Listed below are 8 crystals that contain cobalt together with their density and density of states near the Fermi level, as calculated with HISS in the unnamed code. Only the mean atomic mass is not a calculated quantity here. It is determined by the chemical formula.

\begin{tabular}{lrrrr}
\hline
crystal & structure & density (g/cm³) & mean atomic mass (u) & DOS within 0.2 eV of the Fermi level (states/eV per atom) \\
\hline
CoSi2 & fluorite & 5.2 & 38.37 & 0.241 \\
CoNiO2 & R-3m & 6.6 & 37.41 & 0.074 \\
V3Co & Pm-3n & 7.4 & 52.94 & 0.256 \\
Nb2Co3Mo & R-3m & 9.5 & 76.43 & 0.468 \\
GaCo & CsCl type & 9.5 & 64.33 & 0.241 \\
Nb5Co4W & P4/mmm & 10.2 & 88.41 & 0.567 \\
Al2CoIr & Heusler & 10.4 & 76.28 & 0.201 \\
CoNiPd4Sn2 & Pmmm & 10.7 & 97.59 & 0.264 \\
\hline
\end{tabular}

On the whole, the density of states near the Fermi level is higher in crystals whose mean atomic mass is higher, although not in every case. One exception is Al2CoIr: its mean atomic mass of 76.28 u is higher than that of V3Co (52.94 u), but its density of states near the Fermi level, 0.201 states/eV per atom, is lower than the 0.256 states/eV per atom of V3Co. It is instructive to look at Nb2Co3Mo and Al2CoIr. Their mean atomic mass hardly differs (76.43 u, 76.28 u), but the density of states near the Fermi level of Nb2Co3Mo is 0.468 states/eV per atom and that of Al2CoIr is 0.201 states/eV per atom.